The table lists the outward shift of the neighbours and maximum shift of a host atom of 9 point defects in crystals that contain platinum, as calculated with LDA in VASP.

```
crystal	crystal structure	defect	mean outward shift of neighbours (Å)	max. shift of a host atom (Å)
Mg2PtSi	P6_3/mmc	Pt-on-Si antisite, cell of 32 atoms	0.206	0.206
Pt2TeS	–	S vacancy, sheet, cell of 35 atoms	0.173	0.173
YPtBi	half-Heusler	Pt-on-Bi antisite, cell of 24 atoms	0.073	0.118
PdPtSe2S2	P2_1/c	Pt-on-Pd antisite, cell of 24 atoms	0.000	0.020
La2Pd3Pt3	P-4m2	Pt vacancy (next to 4 La, 4 Pd and 4 Pt), cell of 31 atoms	-0.011	0.085
FeNi3Pt4	P-4m2	Fe vacancy, cell of 31 atoms	-0.018	0.035
Pt	R-3m	Pt vacancy, +2.4% biaxial strain in the (111) plane, cell of 26 atoms	-0.061	0.066
Al5Ni2Cu2Pt	P3m1	Al vacancy (next to 6 Al, 1 Cu and 4 Ni), cell of 29 atoms	-0.096	0.347
ZrPtSi2	Pmma	Zr vacancy, cell of 31 atoms	-0.210	0.537
```

The maximum shift of a host atom ranges from 0.020 Å for the Pt-on-Pd antisite in PdPtSe2S2 to 0.537 Å for the Zr vacancy in ZrPtSi2. There is no clear tendency linking the outward shift of the neighbours to the maximum shift of a host atom here.